A data brief on crystals that contain tellurium: maximum zone-centre phonon frequency without LO shift and minimum optical phonon frequency

Listed here are 17 crystals that contain tellurium together with their maximum zone-centre phonon frequency without LO shift and minimum optical phonon frequency. The values come from PET-OMat-S calculations run in UPET.

| crystal | max. phonon at Γ, no LO shift (cm⁻¹) | min. optical phonon at Γ (cm⁻¹) |
|---|---|---|
| AlSnTe2 (P4/mmm) | 91.7 | 42 |
| Cd2Ge2Te3Se (Pmmm) | 117.8 | −117 |
| HgPbTe2 (R3m) | 118.9 | 12 |
| Cd2Sn2TeSe3 (Pmmm) | 127.5 | −38 |
| ZnHg2TeSe2 (P-3m1) | 132.3 | −64 |
| Cd3Sn2Te4Se (R3m) | 132.6 | −32 |
| HgZnTe2 (P3m1) | 160.7 | 28 |
| Ge4TeSe2S (Pmmm) | 167.6 | −135 |
| InCuTe2 (P-4m2) | 168.8 | 44 |
| ScGe2SbTe5 (Cm) | 196.6 | −59 |
| Hg2TeS (P3m1) | 218.2 | 18 |
| GeAs2Te2S2 (I-4m2) | 234.9 | −223 |
| Mg2ZnTeSe2 (P-3m1) | 264.1 | 30 |
| ZnCd4Te3S2 (R3m) | 269.9 | 22 |
| NbBiTe5 (Pm) | 276.7 | −84 |
| Mg2Cd2TeS3 (P3m1) | 336.9 | 31 |
| WTeO6 (P6/mmm) | 1000.5 | −101 |

Knowing the minimum optical phonon frequency of a crystal here says little about its maximum zone-centre phonon frequency without LO shift. Of the crystals listed, 4 contain germanium. Their mean minimum optical phonon frequency is −134 cm⁻¹, compared with −7 cm⁻¹ for the others. Among these crystals, InCuTe2 has the highest minimum optical phonon frequency (44 cm⁻¹) and GeAs2Te2S2 the lowest (−223 cm⁻¹). The phonon frequencies below follow the usual convention, in which an imaginary frequency is written as a negative number. Any such value means the structure is not stable in this form. Not all of these crystals have necessarily been made. Calculations like these cannot tell, and some exist only on paper.